This table holds calculated density and elastic constant C13 for 13 crystals that contain magnesium. I ran the calculations in MACE at the MACE-MPA-0 level.

```
crystal         structure  density (g/cm³)  C13 (GPa)
Li2MgC2O6             R-3              2.5      -17.0
Mg2HgO3             P-3m1              7.3       80.1
MgSnPbS3             P3m1              5.3       44.2
MgZnNiAu           P4/mmm              9.4       85.9
Mg2ZnCdO4          P4/mmm              5.5      108.0
MgCuSeS              P3m1              3.7       40.3
Mg4As2Se            P-6m2              2.8       21.0
Li2Mg4CoAu           R-3m              4.5       19.8
Mg3Cd5O8             P3m1              5.2       74.5
CaMg4Mn             P-6m2              2.1       16.2
Mg2Zn2GeSn3O12         R3              5.8       83.5
MgGa2N2              R-3m              5.3       10.3
MgGeSe3               R-3              4.8       34.0
```

I find that a higher elastic constant C13 usually goes with a higher density here. One deviation concerns MgCuSeS and MgGa2N2: with 40.3 GPa against 10.3 GPa, MgCuSeS has the higher elastic constant C13, yet its density, 3.7 g/cm³, is lower than the 5.3 g/cm³ of MgGa2N2.

Of the crystals listed, Mg2ZnCdO4 has the highest elastic constant C13 (108.0 GPa) and Li2MgC2O6 the lowest elastic constant C13 (-17.0 GPa). I split the table into the 3 crystals that contain zinc and the others. The mean elastic constant C13 is 92.5 GPa for the first group and 32.3 GPa for the second.